# Crystals of space group C2/m: calculated formation energy and mean nearest-neighbour distance

This table holds the formation energy and mean nearest-neighbour distance that I calculated for 8 crystals of space group C2/m. The calculations were done with r2SCAN in VASP.

```
crystal,formation energy (eV/atom),mean nearest-neighbour distance (Å)
OsSe4,-0.06,2.44
Pb4Te3Se,-0.55,3.18
WMoO6,-2.15,1.90
Sn4TeSeS2,-0.35,2.92
HfMo2N3,-0.89,2.19
HfTi3C4,-1.04,2.17
Na2MnO3,-2.03,2.03
Pb4SeS3,-0.67,3.00
```

On the whole, a larger mean nearest-neighbour distance goes with a higher formation energy in this table. Pb4Te3Se and OsSe4 are an exception. Pb4Te3Se has the larger mean nearest-neighbour distance (3.18 Å against 2.44 Å). Yet its formation energy is lower, at -0.55 eV/atom against -0.06 eV/atom. Of all the crystals, Pb4Te3Se has the largest mean nearest-neighbour distance, at 3.18 Å, and WMoO6 has the smallest, at 1.90 Å.